We calculated the interlayer binding energy, mean nearest-neighbour distance and band gap of 8 sheets that contain tellurium. The method was LDA. The program was SIESTA. The results are collected in the table below.

| crystal | form | binding energy of the two layers (J/m²) | mean nearest-neighbour distance (Å) | band gap (eV) |
|---|---|---|---|---|
| InTe | parallel, Te over a hollow | 0.2250 | 2.78 | 1.0 |
| Ga2TeSe | parallel, Te over Se | 0.0921 | 2.49 | 0.9 |
| Bi2TeSe2 | parallel, Se over Bi | 0.2361 | 2.94 | 0.7 |
| SnBiSbTe4 | turned 180°, Te over Bi | 0.3194 | 3.06 | 0.5 |
| ScSbTe3 | turned 180°, Te over Te | 0.1644 | 2.90 | 0.2 |
| CoTe2 | parallel, Te over a deeper Te | 0.8154 | 2.51 | 0.0 |
| PtTe | parallel, Te over Te | 0.3817 | 2.61 | 0.0 |
| MoTeS | parallel, Te over Mo | 0.3263 | 2.51 | 0.0 |

The band gap and the interlayer binding energy tend to move in opposite directions. Where the band gap is larger, the interlayer binding energy is usually lower. A few crystals may not follow this. Here is one exception. The band gap of Bi2TeSe2 is 0.7 eV, and that of ScSbTe3 is 0.2 eV. So Bi2TeSe2 has the larger band gap. But the interlayer binding energy of Bi2TeSe2 is higher: 0.2361 J/m², compared with 0.1644 J/m² for ScSbTe3. Let us start with the interlayer binding energy. CoTe2 has the highest interlayer binding energy in the table, at 0.8154 J/m². Ga2TeSe has the lowest, at 0.0921 J/m².